The band gaps given here for 19 crystals of space group P3m1 that contain sulfur are calculated values, obtained with r2SCAN in GPAW 26.7.0. No calculation is involved in the mean atomic mass, which is given by the formula of each crystal.

| crystal | band gap (eV) | mean atomic mass (u) |
|---|---|---|
| Hg3SeS2 | 0.000 | 124.14 |
| Zn2CdSeS2 | 1.193 | 64.38 |
| Mg2SeS | 3.537 | 39.91 |
| HgPbTeS | 0.337 | 141.86 |
| Zn3Cd3TeS5 | 0.671 | 68.44 |
| Hg2TeS | 0.000 | 140.21 |
| Pb4Te2SeS | 1.110 | 149.38 |
| HgPbS2 | 1.013 | 117.98 |
| Mg2TeS | 2.144 | 52.07 |
| Hg3Te2S | 0.000 | 148.17 |
| BeCd2SeS2 | 1.417 | 62.82 |
| Hg6Te2Se3S | 0.000 | 143.98 |
| Cd3Se2S | 1.108 | 87.87 |
| Zn6TeSe3S2 | 0.830 | 68.41 |
| MgZn5Se3S3 | 2.207 | 57.02 |
| MgHg2Te2S | 0.000 | 118.79 |
| Cd3Hg3SeS5 | 0.416 | 98.19 |
| ScCuS2 | 1.112 | 43.16 |
| NaLiAl2S4 | 0.841 | 26.52 |

- The 4 crystals that contain magnesium have a mean band gap of 1.972 eV, against 0.670 eV for the remaining ones.
- A higher mean atomic mass is in general accompanied by a smaller band gap.
- The tendency is not followed by Pb4Te2SeS and MgHg2Te2S. Although the mean atomic mass of Pb4Te2SeS is higher (149.38 u against 118.79 u), its band gap is larger than that of MgHg2Te2S (1.110 eV against 0.000 eV).